Here we look at 6 point defects in crystals that contain antimony. For each of them the table gives the change in volume per atom, distance to the site's neighbours and maximum atomic spin moment, calculated with HSE06 in the unnamed code.

| crystal | crystal structure | defect | change in volume (%) | mean distance to neighbours (Å) | max. spin moment of an atom (μB) |
|---|---|---|---|---|---|
| Cs3K2AgSb2 | R-3m | Cd-doped, cell of 32 atoms | 1.7 | 2.717 | 0.0 |
| SrCaSb | I4/mmm | Pb-doped, cell of 30 atoms | 0.3 | 3.413 | 0.0 |
| Mg2InSbN4 | Pmn2_1 | Na-doped, cell of 64 atoms | 1.0 | 2.303 | 0.7 |
| GaSb | zinc blende | 3.7% Ta | 0.6 | 2.729 | 1.2 |
| Ga7SbAs3P3 | Imm2 | Fe-doped, cell of 28 atoms | 0.1 | 2.426 | 3.8 |
| MnRu2Sb | Heusler | Fe-doped, cell of 32 atoms | -0.3 | 2.648 | 4.2 |

Crystals with a larger maximum atomic spin moment tend to have a smaller change in volume per atom. We should not read too much into this tendency. For Na-doped Mg2InSbN4 the maximum atomic spin moment is 0.7 μB and for Pb-doped SrCaSb it is 0.0 μB, so Na-doped Mg2InSbN4 has the larger maximum atomic spin moment. Its change in volume per atom, however, is larger, at 1.0 % against 0.3 %.